This table lists the density of states near the Fermi level and formation energy of 12 crystals of space group Imm2 that contain nitrogen, calculated with PBE in SIESTA. No calculation is needed for the mean atomic mass, since the formula fixes it.

| crystal | DOS within 0.2 eV of the Fermi level (states/eV per atom) | mean atomic mass (u) | formation energy (eV/atom) |
|---|---|---|---|
| TiNbWN3 | 0.50 | 61.11 | -1.1029 |
| ZrNb2Cr2N5 | 0.41 | 45.11 | -1.1432 |
| Ti2NbCN2 | 0.38 | 38.11 | -1.4530 |
| Ti2VCN2 | 0.48 | 31.12 | -1.4244 |
| TiNbMoN3 | 0.51 | 46.46 | -1.2050 |
| HfTi2CN2 | 0.38 | 52.37 | -1.6210 |
| ZrHfTi3N5 | 0.38 | 48.34 | -1.9388 |
| VMoN2 | 0.49 | 43.73 | -1.0268 |
| TiNbCrN3 | 0.51 | 39.13 | -1.2945 |
| HfTaNbN3 | 0.30 | 82.39 | -1.4101 |
| WMoN2 | 0.53 | 76.95 | -0.4397 |
| ZrTi2Nb2N5 | 0.45 | 44.28 | -1.6640 |

There is a general tendency here: the formation energy is mostly higher where the density of states near the Fermi level is higher. Compare ZrTi2Nb2N5 with HfTaNbN3. Although the density of states near the Fermi level of ZrTi2Nb2N5 is higher (0.45 states/eV per atom against 0.30 states/eV per atom), its formation energy is lower, at -1.6640 eV/atom against -1.4101 eV/atom. For the 3 crystals that contain hafnium, the mean density of states near the Fermi level comes to 0.35 states/eV per atom. The remaining crystals average 0.47 states/eV per atom. The highest density of states near the Fermi level in the table belongs to WMoN2, at 0.53 states/eV per atom, and the lowest density of states near the Fermi level belongs to HfTaNbN3, at 0.30 states/eV per atom.